### Point defects in crystals that contain sulfur: distance to the site's neighbours, change in volume per atom and density of states near the Fermi level

Calculations with r2SCAN+rVV10, run in the unnamed code, provide the distance to the site's neighbours, change in volume per atom and density of states near the Fermi level of the 10 point defects in crystals that contain sulfur in the table below.

```
crystal    crystal structure                      defect  mean distance to neighbours (Å)  change in volume (%)  DOS within 0.4 eV of the Fermi level (states/eV per atom)
Pd2Te2SeS               P3m1   N-doped, cell of 36 atoms                             2.18                −1.897                                                       0.44
ReW3SeS7                P3m1   F-doped, cell of 36 atoms                             2.28                −1.260                                                       0.30
TiPdMoS6                  Cm  Sb-doped, cell of 45 atoms                             2.53                 1.716                                                       0.27
VWS4                   P-6m2                    6.25% Br                             2.57                 0.525                                                       0.29
NbMoS4                    Cm  As-doped, cell of 36 atoms                             2.57                −0.096                                                       0.45
HfNbS4                 P-3m1  Sb-doped, cell of 24 atoms                             2.61                 3.825                                                       0.23
PtSeS                   C2/m                    8.33% Sb                             2.62                 2.607                                                       0.14
ReMo3S8                 Pmm2                    3.12% Br                             2.63                 0.550                                                       0.29
TaPbS2              P6_3/mmc                      25% Ga                             2.70                −2.309                                                       0.31
TaWMo2S8                Pmm2   I-doped, cell of 24 atoms                             2.75                 1.310                                                       0.24
```

The density of states near the Fermi level ranges from 0.14 states/eV per atom for PtSeS with 8.33% Sb to 0.45 states/eV per atom for As-doped NbMoS4. Crystals with a larger change in volume per atom mostly have a lower density of states near the Fermi level. As-doped NbMoS4 runs against this tendency: its change in volume per atom is larger than that of TaPbS2 with 25% Ga (−0.096 % against −2.309 %), yet its density of states near the Fermi level is higher (0.45 states/eV per atom against 0.31 states/eV per atom).